## Results of a calculation of Young's modulus, elastic constant C12 and elastic constant C13 for crystals of space group I4_1md

For this numerical experiment the Young's modulus, elastic constant C12 and elastic constant C13 of 9 crystals of space group I4_1md were calculated with PET-OMat-S, using UPET, and the results are collected in the following table.

```json
[
  {"crystal": "HfVO4", "Young's modulus (GPa)": 254.4, "C12 (GPa)": 35.44, "C13 (GPa)": 147},
  {"crystal": "WP", "Young's modulus (GPa)": 280.3, "C12 (GPa)": 177.92, "C13 (GPa)": 156},
  {"crystal": "TaP", "Young's modulus (GPa)": 294.6, "C12 (GPa)": 164.84, "C13 (GPa)": 139},
  {"crystal": "TaNbO4", "Young's modulus (GPa)": 271.7, "C12 (GPa)": 31.85, "C13 (GPa)": 160},
  {"crystal": "Al2TeS2", "Young's modulus (GPa)": 41.8, "C12 (GPa)": 6.96, "C13 (GPa)": 13},
  {"crystal": "TiNbCN", "Young's modulus (GPa)": 410.3, "C12 (GPa)": 133.65, "C13 (GPa)": 134},
  {"crystal": "MoSnO4", "Young's modulus (GPa)": 197.1, "C12 (GPa)": 15.92, "C13 (GPa)": 145},
  {"crystal": "WMoC", "Young's modulus (GPa)": 396.2, "C12 (GPa)": 108.15, "C13 (GPa)": 162},
  {"crystal": "ZrNbCN", "Young's modulus (GPa)": 389.0, "C12 (GPa)": 120.61, "C13 (GPa)": 124}
]
```

The Young's modulus of TiNbCN, 410.3 GPa, is the highest in the set, whereas that of Al2TeS2, 41.8 GPa, is the lowest. The elastic constant C12 and the Young's modulus broadly rise together: crystals whose elastic constant C12 is higher usually also have a higher Young's modulus.

Not all crystals follow the trend, as WP and WMoC show. The elastic constant C12 is higher for WP (177.92 GPa versus 108.15 GPa), but the Young's modulus of WP, 280.3 GPa, is lower than that of WMoC, 396.2 GPa. The mean Young's modulus amounts to 398.5 GPa among the 3 crystals that contain carbon and to 223.3 GPa among the remaining ones.